The net spin moment per atom and degree of spin polarisation near the Fermi level of 6 crystals of space group R3 are listed in the table below. All values were calculated with PBEsol in Quantum ESPRESSO.

| crystal | net moment per atom (μB) | degree of spin polarisation (%) |
|---|---|---|
| TiV3O6 | 0.13 | 31.12 |
| Li2TaOsO6 | 0.22 | 52.69 |
| Mn3TeO6 | 0.50 | 67.56 |
| MnAl3O6 | 0.40 | 100.00 |
| TiAl3O6 | 0.10 | 100.00 |
| TiCr3O6 | 0.20 | 100.00 |

Within this set, the degree of spin polarisation near the Fermi level cannot be inferred from the net spin moment per atom, as no clear trend connects the two.